To get a feel for how such data can be read, we start from a table of 12 point defects in crystals that contain nickel. Their density of states near the Fermi level, outward shift of the neighbours and maximum shift of a host atom were calculated with r2SCAN in the unnamed code.

| crystal | crystal structure | defect | DOS within 0.4 eV of the Fermi level (states/eV per atom) | mean outward shift of neighbours (Å) | max. shift of a host atom (Å) |
|---|---|---|---|---|---|
| Ni3S4 | Fd-3m | Ni-on-S antisite, cell of 28 atoms | 0.512 | 0.12 | 0.319 |
| In3Ni2 | P-3m1 | In vacancy (6-fold site), cell of 29 atoms | 0.382 | 0.06 | 0.213 |
| TiAl2NiCu4 | Pmmm | Ni-on-Ti antisite, cell of 32 atoms | 0.509 | -0.03 | 0.182 |
| Co2NiSi6 | I4/mmm | Si-on-Co antisite, cell of 45 atoms | 0.181 | 0.14 | 0.156 |
| Ti4Ni3IrSi4 | Pm | Ni vacancy (site 1 of 3), cell of 23 atoms | 0.631 | -0.12 | 0.135 |
| TiNi5 | F-43m | Ti vacancy, cell of 23 atoms | 1.304 | 0.02 | 0.066 |
| Ni2Si | antifluorite | Si vacancy, cell of 23 atoms | 0.380 | -0.06 | 0.062 |
| SrNi2Ge | P6_3/mmc | Ni-on-Ge antisite, cell of 32 atoms | 0.612 | -0.02 | 0.043 |
| Ti2CoNiSi8 | Cmmm | Ni-on-Si antisite (next to 2 Co, 4 Si and 2 Ti), cell of 24 atoms | 0.416 | -0.02 | 0.038 |
| Co3NiSi8 | Cmmm | Si vacancy (next to 2 Co and 2 Ni), cell of 23 atoms | 0.353 | 0.00 | 0.023 |
| Al2CoNi | P2_1 | Ni-on-Co antisite, cell of 32 atoms | 0.625 | 0.01 | 0.022 |
| FeCo8Ni3 | P-31m | Fe-on-Ni antisite (site 1 of 2), cell of 36 atoms | 0.788 | 0.01 | 0.014 |

It is worth checking whether the maximum shift of a host atom and the density of states near the Fermi level are related, but in this table there is no clear connection between them.